# Survey of band gaps across crystals that contain lithium

For 15 crystals that contain lithium, the band gaps were calculated with revPBE using Quantum ESPRESSO 7.5, and the results are collected in the table below. Structural relaxation was carried out separately, with PBEsol, before the present calculations were run. Unlike the other columns, the mean atomic mass is taken from the formula rather than from the calculations.

```
crystal              mean atomic mass (u)  band gap (eV)
LiZr4CuSb6 (I-42m)                   97.2          0.000
Li3SbTe4 (Pm-3m)                     81.6          0.000
SrLi2TaNbSe7 (Cmmm)                  77.3          0.000
LiAg7O4 (C2/m)                       68.8          0.569
Li2InSb (P4/mmm)                     62.6          0.000
Li4In2SbAs (P4/mmm)                  56.8          0.000
Li2NbBiO6 (R-3)                      41.2          1.502
LiNbS3 (R3c)                         39.2          0.663
Li2TaNbO6 (C2)                       38.4          3.870
Li2AgP (P6_3/mmc)                    38.2          0.000
LiNbNCl (P-6m2)                      37.3          0.000
SrLi4N2 (I4_1/amd)                   20.5          1.051
LiAlSi2O6 (C2/c)                     18.6          5.744
CaLiSiHO4 (P2_1)                     17.5          5.284
LiPN2 (I-42d)                        16.5          3.924
```

Among the crystals that contain oxygen, 5 in all, the mean band gap comes to 3.394 eV, whereas the other entries give a mean of 0.564 eV. As a rule, though not without exceptions, the crystals with a larger band gap are those with a lower mean atomic mass.

LiAg7O4 and Li2AgP illustrate an exception: the band gap of LiAg7O4 (0.569 eV) is larger than that of Li2AgP (0.000 eV), but the mean atomic mass of LiAg7O4 (68.8 u) is higher than that of Li2AgP (38.2 u). The comparison of Li2NbBiO6 with LiNbNCl gives a further counter-example. The band gap of Li2NbBiO6 is larger (1.502 eV versus 0.000 eV), yet its mean atomic mass is higher, at 41.2 u as opposed to 37.3 u.